Crystals of space group P3m1 that contain nitrogen: calculated density, lattice parameter a and formation energy

The table lists the density, lattice parameter a and formation energy of 15 crystals of space group P3m1 that contain nitrogen, calculated with rev-vdW-DF2 in VASP. The mean atomic mass is not a calculated result but follows directly from the chemical formula.

```json
[
  {"crystal": "Ga2B4PN5", "density (g/cm³)": 3.4, "a (Å)": 2.570, "mean atomic mass (u)": 23.6, "formation energy (eV/atom)": -0.4769},
  {"crystal": "GaB5PN5", "density (g/cm³)": 3.3, "a (Å)": 2.612, "mean atomic mass (u)": 18.7, "formation energy (eV/atom)": -0.3937},
  {"crystal": "GaB5AsN5", "density (g/cm³)": 3.9, "a (Å)": 2.614, "mean atomic mass (u)": 22.4, "formation energy (eV/atom)": -0.3244},
  {"crystal": "AlB3As2N6", "density (g/cm³)": 3.8, "a (Å)": 2.665, "mean atomic mass (u)": 24.4, "formation energy (eV/atom)": -0.2094},
  {"crystal": "GaB5SbN5", "density (g/cm³)": 4.3, "a (Å)": 2.666, "mean atomic mass (u)": 26.3, "formation energy (eV/atom)": -0.1476},
  {"crystal": "AlB5P2N4", "density (g/cm³)": 2.4, "a (Å)": 2.872, "mean atomic mass (u)": 16.6, "formation energy (eV/atom)": -0.1241},
  {"crystal": "YAlB2N4", "density (g/cm³)": 4.3, "a (Å)": 2.902, "mean atomic mass (u)": 24.2, "formation energy (eV/atom)": -0.4573},
  {"crystal": "In3B3PN5", "density (g/cm³)": 5.8, "a (Å)": 2.925, "mean atomic mass (u)": 39.8, "formation energy (eV/atom)": 0.0255},
  {"crystal": "ScGa3B2N6", "density (g/cm³)": 4.7, "a (Å)": 2.962, "mean atomic mass (u)": 30.0, "formation energy (eV/atom)": -0.1387},
  {"crystal": "Al3B3SbN5", "density (g/cm³)": 3.2, "a (Å)": 2.993, "mean atomic mass (u)": 25.4, "formation energy (eV/atom)": -0.1932},
  {"crystal": "Al2B4Sb3N3", "density (g/cm³)": 5.1, "a (Å)": 3.040, "mean atomic mass (u)": 42.0, "formation energy (eV/atom)": 0.4069},
  {"crystal": "CdSiNCl", "density (g/cm³)": 4.4, "a (Å)": 3.156, "mean atomic mass (u)": 47.5, "formation energy (eV/atom)": -0.1202},
  {"crystal": "AlGa3SbN3", "density (g/cm³)": 5.5, "a (Å)": 3.167, "mean atomic mass (u)": 50.0, "formation energy (eV/atom)": -0.5805},
  {"crystal": "VPbAsN", "density (g/cm³)": 7.7, "a (Å)": 3.249, "mean atomic mass (u)": 86.8, "formation energy (eV/atom)": -0.2169},
  {"crystal": "AgBiNF", "density (g/cm³)": 7.8, "a (Å)": 3.465, "mean atomic mass (u)": 87.5, "formation energy (eV/atom)": -0.2256}
]
```

The formation energy spans from -0.5805 eV/atom for AlGa3SbN3 to 0.4069 eV/atom for Al2B4Sb3N3. No systematic trend connects the formation energy with the lattice parameter a in the table. Crystals that contain gallium, 6 in number, have a mean formation energy of -0.3436 eV/atom, whereas the others have one of -0.1238 eV/atom.